Given: the electron affinity and ionisation energy of 14 sheets that contain sulfur, as calculated with HSE06 in VASP 6.6.1. A separate method, PBE+D3(BJ), was used to relax the structures first.

| crystal | form | electron affinity (eV) | ionisation energy (eV) |
|---|---|---|---|
| ZrSnS4 | single layer | 6.05 | 7.173 |
| ZnCdP2S6 | single layer | 3.47 | 6.831 |
| PtSnS4 | 3 layers | 4.86 | 6.632 |
| InS | turned 180°, S over In | 4.34 | 6.594 |
| HfTiS4 | 2 layers | 5.46 | 6.483 |
| Cu2WS4 | 3 layers | 4.08 | 6.450 |
| Pt3SnS8 | 2 layers | 4.71 | 6.379 |
| As2S3 | 2 layers | 3.70 | 6.293 |
| HfSnSe2S2 | single layer | 6.19 | 6.273 |
| MoTeS | 2 layers | 4.93 | 6.272 |
| ZrSeS | 4 layers | 5.02 | 6.197 |
| WS3 | single layer | 4.51 | 6.186 |
| MoS2 | 2 layers | 4.03 | 5.847 |
| PtS2 | 3 layers | 4.73 | 5.830 |

Of these, ZrSnS4 has the highest ionisation energy (7.173 eV) and PtS2 the lowest ionisation energy (5.830 eV). The ionisation energy gives no clear guide to the electron affinity here.

As2S3 and HfSnSe2S2 have nearly the same ionisation energy (6.293 eV and 6.273 eV), but their electron affinity differs clearly: 3.70 eV against 6.19 eV. The mean ionisation energy is 6.614 eV among the 4 crystals that contain tin and 6.298 eV among the rest.